## Effective hole mass, volume per atom and effective electron mass of crystals of three elements

The table below lists the effective hole mass, volume per atom and effective electron mass of 17 crystals of three elements, all calculated with r2SCAN+D3(BJ) in the unnamed plane-wave code.

| crystal | hole mass (mₑ) | volume per atom (Å³) | electron mass (mₑ) |
|---|---|---|---|
| TiSiO4 (Cmmm) | 1.74 | 9.0 | 0.922 |
| SrTiO3 (P6_3/mmc) | 1.50 | 12.2 | 0.682 |
| VAgO3 (Fd-3m) | 0.78 | 11.9 | 0.613 |
| MgSnO2 (P2_1/m) | 1.15 | 15.6 | 0.603 |
| BiBrO (Pnma) | 1.05 | 21.8 | 0.591 |
| Al8Se5S3 (P3m1) | 0.58 | 23.7 | 0.553 |
| ZrHfSe6 (P-1) | 0.57 | 23.8 | 0.420 |
| ScInN2 (Pmn2_1) | 1.08 | 14.8 | 0.350 |
| Mg3Zn2O5 (R-3m) | 1.13 | 9.3 | 0.330 |
| Al3AsP2 (P3m1) | 0.34 | 21.0 | 0.322 |
| Al7As6P (R3) | 0.29 | 22.2 | 0.314 |
| Na3Li5Se4 (P-43m) | 0.75 | 20.6 | 0.292 |
| InAlN2 (P3m1) | 0.50 | 12.8 | 0.176 |
| In2SeS (R3m) | 0.28 | 27.9 | 0.145 |
| Ga3InSe4 (P2_1/m) | 0.29 | 25.8 | 0.143 |
| GaIn2Se3 (P1) | 0.26 | 27.8 | 0.127 |
| CdSnP2 (I-42d) | 0.16 | 25.1 | 0.075 |

On the whole, crystals with a larger volume per atom have a smaller effective hole mass, though not every pair follows this. BiBrO goes against this: its volume per atom is larger than that of InAlN2 (21.8 Å³ against 12.8 Å³), yet its effective hole mass is larger (1.05 mₑ against 0.50 mₑ).

The volume per atom of BiBrO, 21.8 Å³, is very close to that of Al7As6P, 22.2 Å³. Their effective hole mass is not: 1.05 mₑ for BiBrO and 0.29 mₑ for Al7As6P. If we split the table, the 6 crystals that contain oxygen come to a mean volume per atom of 13.3 Å³, against 22.3 Å³ for all others.